### Computed volume per atom and density of selected crystals of space group Cmmm that contain oxygen

The table below lists the volume per atom and density of 11 crystals of space group Cmmm that contain oxygen, as calculated with SevenNet-0 in SevenNet 0.13.0. The mean atomic mass in the table is not a result of the calculations but follows directly from the chemical formula.

```
crystal,volume per atom (Å³),density (g/cm³),mean atomic mass (u)
LiTi3O4,9.345,4.765,27
TiV3O8,10.466,4.346,27
SiGe3O8,9.288,5.571,31
SnSiO4,10.236,5.699,35
Na3TaNb2O9,12.799,5.014,39
BaCaZr2O6,14.645,5.169,46
LiTa2AgO6,12.131,7.839,57
Hf3TiO8,10.523,9.354,59
RhIrO4,10.880,9.135,60
ZrHfS2O2,17.252,5.869,61
LaTaO4,15.128,7.022,64
```

The largest volume per atom in the table belongs to ZrHfS2O2 (17.252 Å³), the smallest to SiGe3O8 (9.288 Å³). For most pairs of crystals in the table, the one with the higher mean atomic mass also has the larger volume per atom. The tendency does not hold for Hf3TiO8 and Na3TaNb2O9. With a mean atomic mass of 59 u, Hf3TiO8 exceeds Na3TaNb2O9 (39 u) in this respect, but its volume per atom of 10.523 Å³ is smaller than that of Na3TaNb2O9, which is 12.799 Å³. RhIrO4 and BaCaZr2O6 likewise depart from the tendency: RhIrO4 has the higher mean atomic mass (60 u against 46 u), but its volume per atom of 10.880 Å³ is smaller than that of BaCaZr2O6, which is 14.645 Å³. A similar mean atomic mass does not imply a similar volume per atom: RhIrO4 and ZrHfS2O2, at 60 u and 61 u, have volume per atom values of 10.880 Å³ and 17.252 Å³. Averaged over the 3 crystals that contain titanium, the volume per atom is 10.111 Å³. For the others it is 12.795 Å³.